Table of minimum direct gaps, calculated with HSE06@PBE in GPAW, covering 15 crystals that contain caesium. Structures were relaxed beforehand with PBEsol. The mean atomic mass is not a calculated result but follows from the formula.

| crystal | mean atomic mass (u) | minimum direct gap (eV) |
|---|---|---|
| CsCaF3 (cubic perovskite) | 46.0 | 9.41 |
| CsNaGeF6 (F-43m) | 38.1 | 8.21 |
| Cs2NaLuCl6 (Fm-3m) | 67.6 | 6.91 |
| CsCdF3 (cubic perovskite) | 60.5 | 6.76 |
| CsHClF (Ima2) | 47.1 | 6.64 |
| CsReO4 (I4_1/amd) | 63.9 | 5.85 |
| Cs2PtF6 (P-3m1) | 63.9 | 4.86 |
| Cs2LiBiBr6 (Fm-3m) | 96.1 | 4.12 |
| Cs2Ag4IBrCl4 (Pm) | 87.2 | 3.38 |
| CsKTe (half-Heusler) | 99.9 | 3.02 |
| Cs2LiSbI6 (Fm-3m) | 115.6 | 2.76 |
| Cs2Pb2Br3Cl3 (Pmm2) | 102.6 | 2.36 |
| Cs5NaSe3 (P-62m) | 102.7 | 2.07 |
| CsY2AsC (P4mm) | 79.5 | 1.27 |
| Cs2Ge2I3Cl3 (P-4m2) | 89.8 | 0.81 |

Range of minimum direct gap: from 0.81 eV for Cs2Ge2I3Cl3 up to 9.41 eV for CsCaF3. Where the minimum direct gap is larger, the mean atomic mass tends to be lower.

CsKTe goes against this: its minimum direct gap is larger than that of CsY2AsC (3.02 eV against 1.27 eV), yet its mean atomic mass of 99.9 u is higher than the 79.5 u of CsY2AsC. Cs2LiSbI6 and Cs2Ge2I3Cl3 also go against the trend. Cs2LiSbI6 has the larger minimum direct gap (2.76 eV against 0.81 eV), yet its mean atomic mass is higher (115.6 u against 89.8 u). Averaged over the 5 crystals that contain fluorine, the minimum direct gap is 7.18 eV. The remaining crystals average 3.25 eV.